Calculated volume per atom and density of crystals that contain silicon

Calculations with PBE in the unnamed code gave the volume per atom and density of 11 crystals that contain silicon. The table shows the results. The formula alone gives the mean atomic mass. No calculation is needed for it. Measured volumes are usually slightly smaller than those from PBE. Densities from PBE are thus slightly too low.

```
crystal          structure  volume per atom (Å³)  mean atomic mass (u)  density (g/cm³)
Si3GeO8               Cmmm                  8.45                 23.74             4.67
BeSi                P4/mmm                 11.17                 18.55             2.76
Co2Si               P4/nmm                 11.44                 48.65             7.06
Si2F                P6/mmm                 13.91                 25.06             2.99
WSi              rock salt                 15.88                105.96            11.08
Si5Ge2              P6/mmm                 16.79                 40.81             4.04
SiO               P6_3/mmc                 17.32                 22.04             2.11
CdSi3               P4/mmm                 17.60                 49.17             4.64
AuSiSb3   cubic perovskite                 27.63                118.07             7.10
Al3Pd2Si            P6/mmm                 28.28                 53.65             3.15
BaY3Si               P-6m2                 34.34                 86.43             4.18
```

There is a trend between the mean atomic mass and the density. Crystals with a higher mean atomic mass mostly show a higher density. Al3Pd2Si and Si3GeO8 go against this trend. Al3Pd2Si has the higher mean atomic mass of the two, 53.65 u against 23.74 u. Yet its density is lower: 3.15 g/cm³ against 4.67 g/cm³. More room per atom explains why Al3Pd2Si is less dense than Si3GeO8. The volume per atom is 28.28 Å³ for Al3Pd2Si and 8.45 Å³ for Si3GeO8. This outweighs the heavier atoms of Al3Pd2Si. Of all crystals here, WSi has the highest density, with 11.08 g/cm³. At the other end is SiO, with 2.11 g/cm³.